Using r2SCAN in the unnamed plane-wave code, the outward shift of the neighbours, maximum gap near the Fermi level and maximum shift of a host atom were calculated for 8 point defects in crystals that contain aluminium, and the results are tabulated below.

| crystal | crystal structure | defect | mean outward shift of neighbours (Å) | max. gap near the Fermi level (eV) | max. shift of a host atom (Å) |
|---|---|---|---|---|---|
| Ga3AlAs4 | P-43m | Ga-on-Al antisite, cell of 64 atoms | 0.0 | 1.259 | 0.00 |
| Al2GaAs2P | P3m1 | P-on-Ga antisite, cell of 24 atoms | 0.1 | 0.327 | 0.08 |
| TaNbAl2O8 | Pnc2 | Al-on-Nb antisite, cell of 48 atoms | 0.0 | 2.839 | 0.08 |
| AlGa2InO6 | Cm | Al-on-Ga antisite (6-fold site), cell of 30 atoms | −0.1 | 2.622 | 0.08 |
| AlN | wurtzite | N vacancy, cell of 47 atoms | 0.0 | 2.946 | 0.09 |
| AlIn3P4 | P-43m | In-on-Al antisite, cell of 32 atoms | 0.1 | 1.598 | 0.15 |
| Al2InAsP2 | P3m1 | In-on-As antisite, cell of 54 atoms | 0.1 | 0.718 | 0.16 |
| GaAlSb2 | P3m1 | Ga vacancy, cell of 35 atoms | −0.2 | 0.493 | 0.30 |

No clear link between the maximum shift of a host atom and the maximum gap near the Fermi level appears in these data. The largest maximum shift of a host atom belongs to the Ga vacancy in GaAlSb2 and the smallest maximum shift of a host atom to the Ga-on-Al antisite in Ga3AlAs4.